Films that contain tantalum: calculated work function and density of states near the Fermi level

Using PBEsol as implemented in Quantum ESPRESSO 7.5, we computed the work function and density of states near the Fermi level of 15 films that contain tantalum. The table below summarizes these values.

```
crystal          crystal structure                     film  work function (eV)  DOS within 0.2 eV of the Fermi level (states/eV per atom)
Ta4Nb2C3(10-10)                  –   8 Å, Nb at the surface                3.32                                                      0.761
TaNbN(11-20)                  P3m1                    7.8 Å                3.69                                                      0.624
TiTaRu2Ge2(001)                  –  12 Å, Ta at the surface                3.73                                                      0.603
HfTa5Nb(100)                     –  10 Å, Hf at the surface                3.75                                                      1.412
ZrTaN(100)                  P4/nmm                    7.7 Å                3.88                                                      0.838
Ta2Mo5(001)                 I4/mmm                   11.1 Å                4.05                                                      1.386
TaInS2(11-20)                P-6m2                    6.6 Å                4.32                                                      0.333
TaWSi4(100)                   C2/m                    4.0 Å                4.44                                                      0.768
Ta2VC3(110)                      –    9 Å, V at the surface                4.47                                                      0.433
Ta3W2C5(11-20)                   –    8 Å, W at the surface                4.65                                                      0.597
TaP4(101)                   P4/mmm                    8.1 Å                4.68                                                      0.558
TaSb2(001)                    C2/m                    7.1 Å                4.72                                                      0.673
TaWMo(110)                       –   9 Å, Ta at the surface                4.81                                                      0.751
Ta4V(010)                     Fmmm                    9.2 Å                4.87                                                      1.326
TaNiB2(001)                   Pnma                    4.1 Å                4.96                                                      0.578
```

The density of states near the Fermi level ranges from 0.333 states/eV per atom for TaInS2(11-20) up to 1.412 states/eV per atom for HfTa5Nb(100). Sorting the crystals by density of states near the Fermi level brings no visible order to their work function.